### Computed effective electron mass, minimum direct gap, volume per atom and formation energy in crystals that contain lead

For this exercise I calculated the effective electron mass, minimum direct gap, volume per atom and formation energy of 16 crystals that contain lead with PBEsol, running VASP 6.6.1, and collected the results in the table below.

```
crystal                 electron mass (mₑ)  minimum direct gap (eV)  volume per atom (Å³)  formation energy (eV/atom)
Zr2HfPb3O9 (P3m1)                      0.3                      3.0                14.383                      -2.602
Li2SiPbO4 (P3_121)                     0.9                      3.1                11.583                      -2.238
Zr3PbO4F6 (Fm-3m)                      1.1                      3.5                11.567                      -3.423
CdPbS2O6 (Pm)                          1.1                      3.2                13.458                      -1.302
Cd3PbTe4 (R3m)                         0.2                      1.0                36.893                      -0.293
Sr2ZrPbO6 (I4/m)                       0.4                      2.4                14.188                      -2.605
Zn3PbS4 (R3m)                          0.6                      1.2                22.120                      -0.638
LaTaPb2O6 (Fm-3m)                      0.3                      1.6                15.792                      -2.244
TaPb2BiO6 (C2/m)                       0.4                      2.1                14.869                      -1.812
Na2ZnPbO4 (C222_1)                     0.3                      0.8                15.664                      -1.313
GePb2Te3 (P3m1)                        0.1                      0.5                30.869                      -0.257
Cd3PbSe4 (R3m)                         0.2                      1.0                30.531                      -0.472
Pb5Te2Se2S (R3m)                       0.1                      0.4                29.721                      -0.466
BaSrTiPbO6 (F-43m)                     0.4                      1.8                13.725                      -2.488
Ge3PbS4 (Cm)                           0.2                      1.1                21.115                      -0.339
Ba4Zr2SnPbO12 (I4/mmm)                 0.3                      1.3                14.796                      -2.727
```

As a rule, where the minimum direct gap is larger, the volume per atom is smaller. Compare Cd3PbTe4 with Pb5Te2Se2S: with minimum direct gap values of 1.0 eV and 0.4 eV, the minimum direct gap of Cd3PbTe4 is larger. Its volume per atom, however, is larger, at 36.893 Å³ against 29.721 Å³. I split the table into the 3 crystals that contain tellurium and the remaining ones. Their mean volumes per atom are 32.494 Å³ and 16.445 Å³. The volume per atom ranges from 11.567 Å³ for Zr3PbO4F6 up to 36.893 Å³ for Cd3PbTe4.